Band gap, effective electron mass, formation energy and density of crystals that contain scandium

For 9 crystals that contain scandium, the band gap, effective electron mass, formation energy and density were calculated with PBE, using VASP. The results are given in the following table. Calculations with PBE generally underestimate band gaps relative to measurement.

| crystal | structure | band gap (eV) | electron mass (mₑ) | formation energy (eV/atom) | density (g/cm³) |
|---|---|---|---|---|---|
| ScAlO3 | R3m | 4.0 | 1.6 | -3.25 | 3.74 |
| Sc2TiPbO6 | Pmn2_1 | 2.1 | 2.2 | -2.82 | 5.94 |
| ScBN2 | Pna2_1 | 1.8 | 1.0 | -1.13 | 3.74 |
| YSc2BiO6 | P-3m1 | 1.5 | 0.5 | -2.93 | 5.59 |
| ScZn4InO7 | P6_3/mmc | 1.2 | 0.2 | -1.82 | 5.30 |
| Y4Sc2AlInN8 | P1 | 1.0 | 0.4 | -1.35 | 5.47 |
| Sc4Al2InN7 | Cm | 1.0 | 0.5 | -1.30 | 4.86 |
| ScAlGaBP4 | Pm | 0.7 | 0.5 | -0.41 | 3.00 |
| Sc2GeSeS3 | Imm2 | 0.5 | 0.5 | -1.28 | 3.68 |

A tendency was apparent for the formation energy to be lower in crystals whose band gap was larger. This did not hold for ScBN2 and Y4Sc2AlInN8. The band gap of ScBN2, 1.8 eV, exceeded that of Y4Sc2AlInN8, 1.0 eV, but the formation energy of ScBN2 was higher, at -1.13 eV/atom against -1.35 eV/atom.